### Calculated formation energy, elastic constant C13 and elastic constant C12 for crystals of space group R-3

The table lists the formation energy, elastic constant C13 and elastic constant C12 of 13 crystals of space group R-3, all calculated with SevenNet-0 in SevenNet 0.13.0.

```
crystal	formation energy (eV/atom)	C13 (GPa)	C12 (GPa)
MgHfO3	-3.2128	87.06	121.08
Al2O3	-2.9851	69.80	133.64
La2PtSnO6	-2.1697	80.89	774.90
ZnSiO3	-2.1588	81.53	159.55
BaSbO3	-2.0675	93.69	101.72
CuBiC2O6	-1.2031	53.74	107.35
CuSbC2O6	-1.1473	62.35	115.83
CuSnO3	-1.0919	114.16	196.88
CuAsC2O6	-1.0242	63.18	116.76
SnPb6Se7	-0.5532	35.16	24.30
RbAuC2N2	-0.1707	8.41	3.76
WMo6	-0.0110	260.05	244.15
Ta6Nb	-0.0053	188.68	184.18
```

- We find the highest formation energy for Ta6Nb, at -0.0053 eV/atom, and the lowest formation energy for MgHfO3, at -3.2128 eV/atom.
- Knowing the elastic constant C12 of a crystal in this table tells us little about its formation energy.
- Each step down the group lowers the formation energy: CuAsC2O6 -1.0242 eV/atom, CuSbC2O6 -1.1473 eV/atom, CuBiC2O6 -1.2031 eV/atom.
- If we take the 9 crystals that contain oxygen, their formation energy averages -1.8956 eV/atom. The rest average -0.1850 eV/atom.